Minimum direct gap and shear modulus in a set of crystals that contain silicon

I used VASP with r2SCAN to calculate the minimum direct gap and shear modulus of 7 crystals that contain silicon, and the table lists the results.

| crystal | minimum direct gap (eV) | shear modulus (GPa) |
|---|---|---|
| SiO2 (rutile) | 6.5 | 227.93 |
| Si3GeO8 (Cmmm) | 4.8 | 203.76 |
| SiC (P-6m2) | 3.2 | 173.05 |
| CdSiP2 (I-42d) | 1.6 | 43.02 |
| SiGe2 (C2/m) | 1.3 | 60.07 |
| CdSiSbAs (I2_12_12_1) | 0.5 | 28.97 |
| SiGe7 (Amm2) | 0.5 | 41.39 |

Where one crystal has a larger minimum direct gap than another, its shear modulus is in most cases higher too. CdSiP2 does not fit this tendency: its minimum direct gap is larger than that of SiGe2 (1.6 eV against 1.3 eV), yet its shear modulus is lower (43.02 GPa against 60.07 GPa). Among these crystals, the shear modulus reaches its maximum of 227.93 GPa for SiO2 and its minimum of 28.97 GPa for CdSiSbAs.